Calculated density, mean nearest-neighbour distance and formation energy of crystals of space group Pmn2_1

The following table contains the density, mean nearest-neighbour distance and formation energy of 10 crystals of space group Pmn2_1. None of the values are measured. They were obtained from calculations with PET-OMat-S in UPET 0.3.1.

| crystal | density (g/cm³) | mean nearest-neighbour distance (Å) | formation energy (eV/atom) |
|---|---|---|---|
| CrCo2ReP2 | 10.03 | 2.23 | -0.47 |
| PdIrSi2 | 9.97 | 2.42 | -0.64 |
| PdRuSiGe | 8.58 | 2.46 | -0.46 |
| HfNiGe2 | 9.72 | 2.49 | -0.36 |
| AuIrGe2 | 12.78 | 2.51 | -0.08 |
| PdPtGe2 | 11.06 | 2.51 | -0.47 |
| MoSiGe | 7.18 | 2.56 | -0.24 |
| HfIrSi2 | 11.58 | 2.56 | -0.66 |
| ScVGe2 | 5.94 | 2.59 | -0.44 |
| ThYP4 | 6.02 | 2.73 | -1.01 |

The formation energy ranges from -1.01 eV/atom for ThYP4 to -0.08 eV/atom for AuIrGe2. The mean nearest-neighbour distance does not follow the formation energy in any evident way here. The mean formation energy is -0.34 eV/atom among the 6 crystals that contain germanium and -0.70 eV/atom among those that do not.